# Table of density and bulk modulus for crystals of space group P4/mmm that contain gold

Below are 12 crystals of space group P4/mmm that contain gold. The density and bulk modulus in the table come from PET-OMAD-S calculations run in UPET.

| crystal | density (g/cm³) | bulk modulus (GPa) |
|---|---|---|
| TaAu | 18.6 | 202.71 |
| MgZnAu6 | 16.0 | 138.71 |
| CuAu | 15.2 | 154.64 |
| MgAuPd6 | 11.9 | 164.82 |
| CaHfAu2Sn4 | 10.4 | 75.05 |
| CsAu4Se3 | 10.1 | 41.68 |
| Al5AuW2 | 9.5 | 159.19 |
| Mg2AuRh | 9.2 | 108.42 |
| Zr4AgAu | 9.0 | 108.50 |
| SrAuO2 | 8.9 | 102.32 |
| Cs2InAuI6 | 5.6 | 23.95 |
| Cs2InAuCl6 | 4.6 | 29.13 |

There is a tendency for the density to be higher where the bulk modulus is higher. Zr4AgAu and CaHfAu2Sn4 go against this: the bulk modulus of Zr4AgAu is higher (108.50 GPa against 75.05 GPa), yet its density is lower (9.0 g/cm³ against 10.4 g/cm³).

The calculations do not settle whether each of these crystals can be made. Some are paper structures only.